Calculated densities of states near the Fermi level of crystals of three elements

SIESTA calculations with PBE supplied the densities of states near the Fermi level of the 9 crystals of three elements tabulated below. Structural relaxation preceded these calculations and was done with r2SCAN. Mean atomic masses in the table come directly from the formulas, not from the calculations.

```
crystal           mean atomic mass (u)  DOS within 0.2 eV of the Fermi level (states/eV per atom)
Si2GeC (Cm)                         35                                                        0.1
MoSiC2 (P6_3mc)                     37                                                        0.3
Al3Cu2Rh (Fmm2)                     52                                                        0.4
TaVN2 (Cm)                          65                                                        0.4
TiTaGe2 (P4/mmm)                    94                                                        0.8
TaNbN (P4/nmm)                      96                                                        0.6
Ta3Si2Ge4 (C222)                    99                                                        0.4
HfRhGe (P-62m)                     118                                                        0.6
PtRhW6 (P4/mmm)                    175                                                        0.9
```

PtRhW6 shows the highest density of states near the Fermi level in the table (0.9 states/eV per atom), while Si2GeC shows the lowest (0.1 states/eV per atom). Crystals with a higher density of states near the Fermi level tend to have a higher mean atomic mass as well. TiTaGe2 runs against this tendency: its density of states near the Fermi level of 0.8 states/eV per atom is higher than that of Ta3Si2Ge4 (0.4 states/eV per atom), yet its mean atomic mass, 94 u, is lower than the 99 u of Ta3Si2Ge4.